Calculated minimum direct gaps of 6 crystals of space group P6_3mc. Method RPBE, program Quantum ESPRESSO 7.5. The structures used had been relaxed with PBEsol. Mean atomic mass follows from the formula, not from the calculations.

```
crystal,minimum direct gap (eV),mean atomic mass (u)
VGaC2,0.83,36.2
ZnS,2.43,48.7
ZnSe,1.54,72.2
NbInC2,1.04,57.9
NbGaC2,1.02,46.7
TaGaC2,1.20,68.7
```

Where mean atomic mass is higher, minimum direct gap is mostly larger as well. An exception is TaGaC2: its mean atomic mass is higher than that of ZnS (68.7 u against 48.7 u), yet its minimum direct gap is smaller (1.20 eV against 2.43 eV).